Below are 9 oxygen interstitials with their defect formation energy and gap between filled and empty levels. All values were calculated with LDA using GPAW 26.7.0.

| crystal | crystal structure | defect | defect formation energy (eV) | gap between filled and empty levels (eV) |
|---|---|---|---|---|
| Al2In2As3P | R3m | O interstitial, cell of 33 atoms | -2.072 | 0.666 |
| CaZrO3 | P3m1 | O interstitial, +2% biaxial strain in the (0001) plane, cell of 31 atoms | -0.245 | 3.211 |
| InAlN2 | I-42d | O interstitial, cell of 33 atoms | 0.565 | 1.155 |
| Cd3TeS2 | P3m1 | O interstitial, −3% biaxial strain in the (0001) plane, cell of 25 atoms | 0.832 | 0.000 |
| MgZn3O4 | P3m1 | O interstitial, cell of 33 atoms | 1.352 | 1.039 |
| Zr2SiGeO8 | I-4 | O interstitial, cell of 25 atoms | 1.701 | 3.928 |
| TaAlSi2O8 | I-4m2 | O interstitial, cell of 25 atoms | 1.876 | 3.164 |
| WO3 | P-42_1m | O interstitial, cell of 33 atoms | 3.397 | 0.090 |
| SrTiO3 | cubic perovskite | O interstitial, cell of 41 atoms | 3.646 | 0.918 |

No clear link between gap between filled and empty levels and defect formation energy appears here. Averaged over the 6 crystals that contain oxygen, the gap between filled and empty levels is 2.058 eV. For the remaining crystals it is 0.607 eV.

Defect energies: neutral defects, with atoms exchanged with the pure elements.